### Table of band gap, electron affinity and ionisation energy for films that contain nitrogen

These are my r2SCAN+D3(BJ) results from GPAW for 7 films that contain nitrogen, listing the band gap, electron affinity and ionisation energy of each. For the structures I used PBE relaxations done in advance, with a different method from the one used here.

\begin{tabular}{lrrrrr}
\hline
crystal & crystal structure & film & band gap (eV) & electron affinity (eV) & ionisation energy (eV) \\
\hline
GaAlN2(11-20) & P3m1 & 6.3 Å & 2.64 & 3.44 & 6.084 \\
SiGeN2O(100) & P2\_1 & 9.7 Å & 3.32 & 3.70 & 7.019 \\
Al5In2N7(0001) & – & 15 Å, In at the surface & 0.41 & 2.16 & 2.566 \\
GaN(001) & rock salt & 10.7 Å & 0.15 & 4.74 & 4.887 \\
InN(11-20) & wurtzite & 9.0 Å & 0.56 & 4.94 & 5.495 \\
Al2GaP2N(100) & I-4m2 & 7.3 Å & 1.26 & 3.94 & 5.200 \\
AlN(110) & zinc blende & 14.0 Å & 3.19 & 2.66 & 5.847 \\
\hline
\end{tabular}

I see a tendency for a higher ionisation energy to come with a larger band gap, with a few entries that don't follow it. One case that doesn't fit is GaAlN2(11-20) compared with AlN(110). The ionisation energy of GaAlN2(11-20) is 6.084 eV and that of AlN(110) is 5.847 eV, but the band gap of GaAlN2(11-20) (2.64 eV) is smaller than the 3.19 eV of AlN(110).